**Table of mean nearest-neighbour distance and density for crystals that contain gallium**

The table below lists the calculated mean nearest-neighbour distance and density of 19 crystals that contain gallium, obtained with PET-OMat-S in UPET 0.3.1. The mean atomic mass is not a calculated result: it follows directly from the formula.

| crystal | structure | mean atomic mass (u) | mean nearest-neighbour distance (Å) | density (g/cm³) |
|---|---|---|---|---|
| GdGa | Cmcm | 113.49 | 2.8566 | 7.625 |
| GaInTeS | Fmmm | 86.05 | 2.8093 | 5.057 |
| Zr2GaSi3 | C2/m | 56.07 | 2.6022 | 5.420 |
| AlGa3Sb2As2 | Pmm2 | 78.69 | 2.5761 | 4.871 |
| GaIn6P7 | R3m | 69.68 | 2.5347 | 4.510 |
| GaNi3 | Cu3Au type | 61.45 | 2.5276 | 8.936 |
| Al3GaSbAs3 | Amm2 | 62.15 | 2.5124 | 4.082 |
| GaAuSe2 | P3m1 | 106.16 | 2.5121 | 6.670 |
| Al2Ga2SbAs3 | Amm2 | 67.49 | 2.5120 | 4.438 |
| Al2GaNi2 | P3m1 | 48.21 | 2.4312 | 5.785 |
| Ga5InP6 | Cm | 54.11 | 2.3927 | 4.129 |
| Cr4GaS8 | F-43m | 41.09 | 2.3250 | 3.655 |
| Ga4P3N | P-43m | 48.23 | 2.1830 | 4.376 |
| AlGaB4As6 | Cm | 49.12 | 2.1597 | 4.830 |
| AlGa3In2N6 | C2/m | 45.82 | 2.1183 | 7.104 |
| Y2ScAl2GaN6 | C2 | 35.87 | 2.1176 | 5.193 |
| Ga2PN | R3m | 46.11 | 2.0890 | 4.746 |
| MgZnGa4O8 | F-43m | 35.47 | 2.0047 | 5.442 |
| GaCuO2 | P6_3/mmc | 41.32 | 1.9054 | 6.027 |

Next, set mean nearest-neighbour distance against mean atomic mass. On the whole, the crystals with a larger mean nearest-neighbour distance are those with a higher mean atomic mass. Zr2GaSi3 runs against this trend. Its mean nearest-neighbour distance is larger than that of GaAuSe2 (2.6022 Å against 2.5121 Å), yet its mean atomic mass is lower (56.07 u against 106.16 u). Both Al3GaSbAs3 and GaAuSe2 have close values of mean nearest-neighbour distance (2.5124 Å and 2.5121 Å), yet Al3GaSbAs3 has a mean atomic mass of 62.15 u and GaAuSe2 one of 106.16 u. The mean nearest-neighbour distance ranges from 1.9054 Å for GaCuO2 up to 2.8566 Å for GdGa.

As for making these crystals, the calculations leave the question open. Some of them exist only on paper.